Results for crystals of space group I4/mmm: linear thermal expansion coefficient at 300 K and elastic constant C13

The table lists the linear thermal expansion coefficient at 300 K and elastic constant C13 of 7 crystals of space group I4/mmm, which I calculated with PET-OMAD-S in UPET.

| crystal | linear thermal expansion at 300 K (×10⁻⁶/K) | C13 (GPa) |
|---|---|---|
| YRu2Ge2 | 9 | 107.27 |
| V2In | 9 | 87.78 |
| Al2GaN3 | 9 | 176.26 |
| CaRu2Ge2 | 11 | 84.50 |
| LaRu2P2 | 13 | 58.05 |
| LaCo2Si2 | 14 | 87.03 |
| Hf2Cd | 25 | 61.51 |

In general, where the linear thermal expansion coefficient at 300 K is larger, the elastic constant C13 tends to be lower. Compared with CaRu2Ge2, LaCo2Si2 has a larger linear thermal expansion coefficient at 300 K (14 ×10⁻⁶/K against 11 ×10⁻⁶/K) and still an elastic constant C13 that is higher (87.03 GPa against 84.50 GPa).